## A table of electron affinity, minimum direct gap and surface energy for films that contain indium

Using Quantum ESPRESSO with PBE, the electron affinity, minimum direct gap and surface energy were calculated for 10 films that contain indium. The table below shows what came out.

| crystal | crystal structure | film | electron affinity (eV) | minimum direct gap (eV) | surface energy (J/m²) |
|---|---|---|---|---|---|
| ScGaIn2O6(11-20) | P-6m2 | 5.1 Å | 4.18 | 1.58 | 1.128 |
| In2O3(0001) | R-3c | 12.3 Å | 5.02 | 1.22 | 1.041 |
| Al2In3As2P3(11-20) | R3m | 6.2 Å | 4.68 | 0.71 | 0.624 |
| AlIn2AsP2(11-20) | P3m1 | 10.4 Å | 4.15 | 1.25 | 0.614 |
| Ga2In3As5(010) | Cm | 8.5 Å | 4.03 | 0.88 | 0.451 |
| In2Se3(100) | Imm2 | 8.3 Å | 4.41 | 1.56 | 0.273 |
| AlInCu2Se4(11-20) | P-3m1 | 9.9 Å | 4.91 | 0.65 | 0.165 |
| In2BAs3(11-20) | P3m1 | 8.1 Å | 4.12 | 0.84 | 0.100 |
| InCu3O2(0001) | R-3m | 6.5 Å | 3.81 | 0.90 | 0.065 |
| GaInAsN(11-20) | R3m | 3.7 Å | 3.94 | 1.50 | -0.050 |

It is natural to ask whether the surface energy and the minimum direct gap are linked. For the crystals in this table, there is no clear sign that they are. The crystal with the largest minimum direct gap is ScGaIn2O6(11-20) (1.58 eV), and the one with the smallest minimum direct gap is AlInCu2Se4(11-20) (0.65 eV). On average, the minimum direct gap is 0.87 eV for the 3 crystals that contain aluminium and 1.21 eV for all the others.